The table below holds distance to the site's neighbours, maximum gap near the Fermi level and change in volume per atom for 12 boron-doped crystals. All values were calculated with PBE using VASP.

| crystal | crystal structure | defect | mean distance to neighbours (Å) | max. gap near the Fermi level (eV) | change in volume (%) |
|---|---|---|---|---|---|
| Si3GeC4 | P3m1 | B-doped, cell of 32 atoms | 1.9665 | 1.75 | 1.379 |
| Si6GeC5 | P31m | B-doped, cell of 36 atoms | 1.9612 | 1.15 | 1.009 |
| Si2C3 | I-4m2 | B-doped, cell of 50 atoms | 1.9094 | 1.09 | 0.815 |
| SiC | I-4m2 | B-doped, +1% biaxial strain in the (001) plane, cell of 32 atoms | 1.9556 | 0.96 | 0.693 |
| Zn4Te2SeS | P3m1 | B-doped, cell of 32 atoms | 2.2646 | 0.50 | -1.568 |
| ZnCdTe2 | R3m | B-doped, cell of 28 atoms | 2.3913 | 0.40 | -1.690 |
| SiC7 | P-42m | B-doped, −1% biaxial strain in the (001) plane, cell of 32 atoms | 1.6053 | 2.69 | -1.861 |
| Si11Ge | P3m1 | B-doped, cell of 48 atoms | 2.1065 | 0.26 | -1.931 |
| Si7Ge3 | R3m | B-doped, cell of 30 atoms | 2.1184 | 0.47 | -2.879 |
| SiGeN2O | Cm | B-doped, cell of 30 atoms | 1.5644 | 3.14 | -2.916 |
| SiO2 | I-4 | B-doped, cell of 36 atoms | 1.4627 | 5.22 | -3.735 |
| GaAlP2 | P-4m2 | B-doped, cell of 24 atoms | 2.0615 | 1.41 | -4.352 |

The largest maximum gap near the Fermi level belongs to B-doped SiO2 (5.22 eV) and the smallest to B-doped Si11Ge (0.26 eV). Where the maximum gap near the Fermi level is larger, the distance to the site's neighbours is mostly smaller. Counterexample: maximum gap near the Fermi level of B-doped Si3GeC4 is larger than that of B-doped Si2C3 (1.75 eV, 1.09 eV), yet the distance to the site's neighbours of B-doped Si3GeC4 is larger (1.9665 Å, 1.9094 Å).